Calculated elastic constant C33, Young's modulus, elastic constant C12 and longitudinal speed of sound of crystals of three elements

This report covers 16 crystals of three elements. Their elastic constant C33, Young's modulus, elastic constant C12 and longitudinal speed of sound were obtained from PBE calculations carried out in VASP 6.6.1 and are given in the following table.

```
crystal	structure	C33 (GPa)	Young's modulus (GPa)	C12 (GPa)	longitudinal speed of sound (km/s)
Si5PbC6	P31m	473	363	93.3	8.9
ScAsO4	I4_1/amd	335	174	52.2	7.4
CoRu2Mo	P4/mmm	414	397	192.9	6.7
NbAlCo2	P4/mmm	292	238	130.6	6.4
RbNbN2	R-3m	235	201	70.2	6.3
Al2CoCu	P4/mmm	165	178	103.2	6.3
Sr2CaO3	P-3m1	172	146	52.2	6.2
TiWSi2	P-6m2	321	211	109.3	5.9
NbNiSi	P4_2/mmc	218	108	141.7	5.8
Be3HgS4	P3m1	198	110	44.6	5.6
Mg2PbSe3	P-3m1	101	80	34.2	4.1
NaScPd2	P4/mmm	62	57	43.4	3.6
NaInS	P4/mmm	100	33	19.1	3.4
Pb2TeS	P4/mmm	111	65	43.9	3.2
Ga2HgSe4	I-4	48	46	19.9	3.1
Cs3Br2Cl	P-6m2	23	13	8.3	2.2
```

The elastic constant C12 ranges from 8.3 GPa for Cs3Br2Cl to 192.9 GPa for CoRu2Mo. Where the Young's modulus is higher, the elastic constant C12 is usually higher too.

RbNbN2 and NbNiSi form an exception: the higher Young's modulus belongs to RbNbN2 (201 GPa, compared with 108 GPa), whereas its elastic constant C12 (70.2 GPa) is lower than that of NbNiSi (141.7 GPa). A distinction can be drawn between the 3 crystals that contain cobalt, with a mean elastic constant C12 of 142.2 GPa, and the rest, with 56.3 GPa.